Outward shift of the neighbours, maximum shift of a host atom and defect formation energy of point defects in crystals that contain aluminium

The table below lists the outward shift of the neighbours, maximum shift of a host atom and defect formation energy of 18 point defects in crystals that contain aluminium, all calculated with PET-MAD-S 1.6+D3(BJ) in UPET 0.3.1.

| crystal | crystal structure | defect | mean outward shift of neighbours (Å) | max. shift of a host atom (Å) | defect formation energy (eV) |
|---|---|---|---|---|---|
| AlGa3SbAs3 | Pm | Al vacancy, cell of 31 atoms | -0.27 | 0.621 | 3.17 |
| Al2Ga2SbP3 | R3m | Sb vacancy, cell of 31 atoms | -0.25 | 0.498 | 2.02 |
| GaAlSb2 | Pm | Ga vacancy (site 2 of 3), cell of 23 atoms | -0.25 | 0.341 | 2.63 |
| AlIn6As7 | Cm | As vacancy (site 5 of 7), cell of 27 atoms | -0.20 | 0.557 | 2.56 |
| Al2Ga2As3P | P-4m2 | Ga vacancy, +0.5% biaxial strain in the (001) plane, cell of 31 atoms | -0.16 | 0.182 | 3.91 |
| AlInCu2Se4 | I-4 | Cu vacancy (site 2 of 2), cell of 31 atoms | -0.10 | 0.104 | 0.16 |
| Al2Ga4As3P3 | P1 | P-on-Ga antisite (site 2 of 4), cell of 36 atoms | -0.06 | 0.076 | 2.62 |
| Al3In2As3P2 | R3m | P-on-As antisite (site 2 of 3), cell of 30 atoms | -0.06 | 0.059 | -0.09 |
| Al2Ga3InN6 | P3m1 | Al-on-Ga antisite (site 1 of 3), cell of 36 atoms | -0.05 | 0.051 | -1.88 |
| ScAlInN3 | P3m1 | N vacancy (next to 3 In and 3 Sc), −1.5% biaxial strain in the (0001) plane, cell of 23 atoms | -0.02 | 0.087 | 2.84 |
| Al3Ga2P5 | Imm2 | Ga-on-Al antisite (site 2 of 2), cell of 30 atoms | 0.00 | 0.004 | 0.39 |
| Sc3Al4GaN8 | R-3m | N vacancy (next to 3 Al, 1 Ga and 2 Sc), cell of 31 atoms | 0.00 | 0.155 | 3.89 |
| Al4GaAs5 | I-4 | Ga-on-Al antisite, cell of 30 atoms | 0.00 | 0.005 | 0.32 |
| AlGa7As6P2 | R3 | As vacancy (next to 1 Al and 3 Ga), cell of 31 atoms | 0.01 | 1.056 | 2.64 |
| AlIn2N3 | P3m1 | N vacancy (site 2 of 6), cell of 47 atoms | 0.05 | 0.356 | 3.26 |
| Al4SbAs2P | P-42m | As-on-P antisite, cell of 64 atoms | 0.06 | 0.060 | 0.12 |
| Sc3AlGa2N6 | C2/m | Ga vacancy, cell of 35 atoms | 0.12 | 0.137 | 6.37 |
| AlGaH6 | Imma | H vacancy (next to 1 Al and 1 Ga), cell of 31 atoms | 0.27 | 0.570 | 0.14 |

The outward shift of the neighbours ranges from -0.27 Å for the Al vacancy in AlGa3SbAs3 up to 0.27 Å for the H vacancy in AlGaH6. Knowing the maximum shift of a host atom of a crystal in this table tells us little about its outward shift of the neighbours. The 4 crystals that contain antimony have a mean outward shift of the neighbours of -0.18 Å, the others one of -0.01 Å. Each defect is neutral, and its energy assumes that atoms are exchanged with the pure elements.